### Results for sheets that contain selenium: band gap and ionisation energy

The table below gives the band gap and ionisation energy of 12 sheets that contain selenium. All values were calculated with LDA in PySCF. All structures come from a preceding relaxation carried out with rev-vdW-DF2.

| crystal | form | band gap (eV) | ionisation energy (eV) |
|---|---|---|---|
| PtSn3Se8 | 2 layers | 0.827 | 6.1 |
| PtSnSe2S2 | 2 layers | 0.745 | 5.6 |
| MoSe2 | turned 180°, Se over Mo | 1.165 | 5.2 |
| PdPtSe2S2 | 2 layers | 0.821 | 5.1 |
| Ge2SeS | single layer | 1.222 | 5.1 |
| Ge2Sb2Se5 | 2 layers | 0.219 | 5.1 |
| WSe2 | turned 180°, Se over W | 1.362 | 5.1 |
| Sb4Te3Se3 | 2 layers | 0.254 | 4.9 |
| Sn2SeS | single layer | 1.071 | 4.8 |
| GeSe | 4 layers | 0.781 | 4.7 |
| SnSe | single layer | 0.880 | 4.7 |
| Ge2TeSe | single layer | 0.577 | 4.4 |

Of the crystals in the table, PtSn3Se8 has the highest ionisation energy (6.1 eV) and Ge2TeSe the lowest (4.4 eV). Knowing the band gap of a crystal in this table tells little about its ionisation energy. The mean ionisation energy is 5.6 eV for the 3 crystals that contain platinum and 4.9 eV for all others.